Consider the 12 crystals that contain boron in the table below, whose mean nearest-neighbour distance, formation energy and net spin moment per atom have been obtained from PBEsol calculations run in VASP.

\begin{tabular}{lrrrr}
\hline
crystal & structure & mean nearest-neighbour distance (Å) & formation energy (eV/atom) & net moment per atom (μB) \\
\hline
Al2FeB6 & C2/m & 1.91 & -0.090 & 0.214 \\
Fe2CuPtB4 & Pm & 1.96 & -0.147 & 0.058 \\
MnFe2PtB2 & Cmm2 & 2.17 & -0.205 & 0.856 \\
Fe2CoPdB2 & Pma2 & 2.15 & -0.208 & 0.816 \\
ErCoCuB2 & I-4m2 & 2.16 & -0.269 & 0.549 \\
MnCrB8 & P2/m & 1.78 & -0.344 & 0.059 \\
FeCoB & Ima2 & 2.10 & -0.353 & 0.964 \\
Fe2WB4 & Immm & 1.93 & -0.415 & 0.180 \\
MnCo2NiB4 & Pm & 1.96 & -0.448 & 0.110 \\
CrFeB2 & Pmc2\_1 & 1.95 & -0.473 & 0.471 \\
CeB6 & Pm-3m & 1.82 & -0.495 & 0.079 \\
Ba2NiB6O12 & R-3 & 1.52 & -2.486 & 0.095 \\
\hline
\end{tabular}

- If we order the crystals by net spin moment per atom, the mean nearest-neighbour distance mostly increases along the list, so a larger net spin moment per atom tends to come with a larger mean nearest-neighbour distance.
- One exception is Al2FeB6 compared with Fe2CuPtB4. Its net spin moment per atom of 0.214 μB exceeds the 0.058 μB of Fe2CuPtB4, while its mean nearest-neighbour distance of 1.91 Å is smaller than the 1.96 Å of Fe2CuPtB4.
- Among the crystals, 4 contain cobalt. Their mean net spin moment per atom is 0.610 μB, against 0.252 μB for the others.
- The net spin moment per atom ranges from 0.058 μB for Fe2CuPtB4 up to 0.964 μB for FeCoB.